Below you'll find the lattice parameter a and density of 11 crystals of space group P-43m that contain bismuth. Everything was calculated in GPAW at the PBEsol level.

| crystal | a (Å) | density (g/cm³) |
|---|---|---|
| LuPtBi | 6.686 | 12.87 |
| Y3ScNi4Bi4 | 6.333 | 9.04 |
| Zr4Co4BiSb3 | 6.047 | 8.82 |
| Mg4Ag4Bi3Sb | 6.585 | 7.43 |
| GaIn3Bi4 | 6.608 | 7.19 |
| Mg3Cu3Bi4 | 6.393 | 6.99 |
| Mg4Ag4BiSb3 | 6.503 | 6.66 |
| Al3GaBi4 | 6.345 | 6.41 |
| In4BiP3 | 6.074 | 5.64 |
| Li4Mg4Bi3As | 6.607 | 4.76 |
| Li4Mg4BiAs3 | 6.312 | 3.69 |

Between lattice parameter a and density there's no clear relation in this table. The range of lattice parameter a runs from 6.047 Å for Zr4Co4BiSb3 up to 6.686 Å for LuPtBi.